Calculated minimum direct gap and longitudinal speed of sound of crystals of four elements

The following table gives calculated values of the minimum direct gap and longitudinal speed of sound for 10 crystals of four elements. All calculations were carried out with PBE in VASP.

```
crystal             minimum direct gap (eV)  longitudinal speed of sound (km/s)
Hf2SiGeO8 (Cmmm)                      1.535                                 7.1
AlGaIn2P4 (P-4m2)                     1.136                                 5.5
Sc2Al3In3N8 (Cmm2)                    1.553                                 6.9
LiScCoH5 (P4/nmm)                     0.197                                 5.8
Na2TaNbO6 (Fm-3m)                     1.917                                 7.8
KAuSeO6 (P312)                        1.468                                 4.2
Al2GaAs2P (I-4m2)                     1.304                                 5.8
Zn5CdSe2S4 (P3m1)                     1.282                                 4.7
MgZn2HgSe4 (Pmm2)                     0.659                                 3.8
Cs3KAg2Sb2 (Pm)                       1.077                                 2.2
```

The values of the minimum direct gap spanned the range between LiScCoH5, with 0.197 eV, and Na2TaNbO6, with 1.917 eV. The longitudinal speed of sound and the minimum direct gap went largely together: a higher longitudinal speed of sound usually came with a larger minimum direct gap.

One exception was LiScCoH5: its longitudinal speed of sound was higher than that of KAuSeO6 (5.8 km/s against 4.2 km/s), yet its minimum direct gap, 0.197 eV, was smaller than the 1.468 eV of KAuSeO6. Averaged over the 3 crystals that contain oxygen, the minimum direct gap came to 1.640 eV, against 1.030 eV for the remaining crystals.